Here I report calculated maximum gap near the Fermi level, maximum shift of a host atom and defect formation energy for 20 hydrogen interstitials. All values come from PBEsol calculations carried out in VASP.

| crystal | crystal structure | defect | max. gap near the Fermi level (eV) | max. shift of a host atom (Å) | defect formation energy (eV) |
|---|---|---|---|---|---|
| SiO2 | P4_2/mnm | H interstitial, cell of 25 atoms | 5.38 | 0.2 | 5.57 |
| AlGaO3 | R32 | H interstitial, cell of 41 atoms | 3.89 | 0.2 | 3.21 |
| BeSiN2 | I-42d | H interstitial, cell of 33 atoms | 2.75 | 0.6 | 3.00 |
| NaF | rock salt | H interstitial, cell of 33 atoms | 2.56 | 0.1 | 2.96 |
| MgGeO3 | R-3 | H interstitial, cell of 41 atoms | 3.56 | 0.4 | 2.47 |
| Cs2NaAlCl6 | Fm-3m | H interstitial, cell of 31 atoms | 1.84 | 0.7 | 2.35 |
| K3NaS2O8 | P-3m1 | H interstitial, cell of 29 atoms | 2.03 | 1.0 | 2.34 |
| YAlO3 | R32 | H interstitial, cell of 41 atoms | 3.60 | 1.1 | 2.00 |
| ZnTe | wurtzite | H interstitial, cell of 37 atoms | 1.33 | 0.9 | 1.86 |
| GaP | R-3m | H interstitial, cell of 29 atoms | 0.59 | 0.6 | 1.56 |
| Cs2Se | Pnma | H interstitial, cell of 25 atoms | 1.13 | 0.1 | 1.42 |
| Ga2CdO4 | spinel | H interstitial, cell of 29 atoms | 1.55 | 0.4 | 1.34 |
| CuP2 | P2_1/c | H interstitial, cell of 25 atoms | 0.25 | 0.3 | 1.23 |
| Al3InSb4 | P-43m | H interstitial, cell of 33 atoms | 0.72 | 1.0 | 1.18 |
| ReSeS | F-43m | H interstitial, cell of 25 atoms | 0.28 | 0.1 | 1.09 |
| CaMg2Bi2 | P-3m1 | H interstitial, cell of 31 atoms | 0.55 | 0.3 | 1.07 |
| SiSn3O8 | Cmmm | H interstitial, cell of 25 atoms | 1.31 | 0.3 | 0.93 |
| YVO4 | I4_1/amd | H interstitial, cell of 37 atoms | 2.86 | 0.5 | 0.81 |
| SnS2 | Fd-3m | H interstitial, cell of 25 atoms | 0.89 | 0.2 | 0.46 |
| ZrHfSe2O2 | Pmm2 | H interstitial, cell of 25 atoms | 0.78 | 0.6 | -0.35 |

The H interstitial in SiO2 shows the largest maximum gap near the Fermi level in the table, 5.38 eV, while the H interstitial in CuP2 shows the smallest, 0.25 eV. In general, the maximum gap near the Fermi level is larger where the defect formation energy is higher, although the trend is not strict. An exception is found for the H interstitial in GaP and the H interstitial in YVO4: the defect formation energy of the H interstitial in GaP is higher (1.56 eV against 0.81 eV), yet its maximum gap near the Fermi level is smaller (0.59 eV against 2.86 eV). Among the crystals, 9 contain oxygen. Their mean maximum gap near the Fermi level is 2.77 eV, compared with 1.17 eV for the others.

The defects are treated as neutral, and each energy assumes that atoms are exchanged with the pure elements.